The table below gives the ionisation energy and electron affinity of 17 films that contain arsenic. All values were calculated with PBE+D3(BJ) in VASP 6.6.1. Before these calculations, all structures were relaxed with PBE.

```
crystal	crystal structure	film	ionisation energy (eV)	electron affinity (eV)
Ca4LiGaAs4(010)	Cm	8.5 Å	3.81	3.35
Li3As(110)	Fm-3m	6.5 Å	4.16	3.45
Al2Ga2InAs5(010)	Cm	4.1 Å	5.36	3.64
AlGa2SbAs2(11-20)	P3m1	4.2 Å	5.20	3.76
AlAs(10-10)	wurtzite	10.5 Å	5.34	3.77
Al2AsP(11-20)	P3m1	11.9 Å	5.48	3.87
AlIn2SbAs2(11-20)	P3m1	8.7 Å	4.92	3.95
Ga2SbAs(11-20)	R3m	8.5 Å	4.72	3.97
Ga3SbAs2(010)	Imm2	12.5 Å	4.57	4.03
Al3Ga2As3P2(100)	Imm2	8.0 Å	5.35	4.12
AlGa2As3(11-20)	P3m1	10.2 Å	5.05	4.22
Ga3Sb2As(010)	Imm2	12.9 Å	4.55	4.23
GaAs(110)	zinc blende	18.3 Å	4.88	4.27
Al5As2P3(11-20)	R3m	7.9 Å	5.57	4.29
In3AsP2(010)	Imm2	19.2 Å	5.01	4.43
AlGa2Sb2As(010)	Imm2	6.4 Å	4.71	4.66
Al4AsP3(11-20)	R3m	5.9 Å	5.49	5.11
```

No crystal in the table exceeds the electron affinity of Al4AsP3(11-20), which is 5.11 eV, and none falls below that of Ca4LiGaAs4(010), which is 3.35 eV. For this set of crystals, the electron affinity and the ionisation energy appear to vary independently of each other. If we separate the 5 crystals that contain phosphorus from the rest, their mean electron affinity is 4.36 eV, against 3.94 eV for the rest. Two crystals of nearly equal electron affinity, Ga3Sb2As(010) at 4.23 eV and Al5As2P3(11-20) at 4.29 eV, have a clearly different ionisation energy, namely 4.55 eV and 5.57 eV.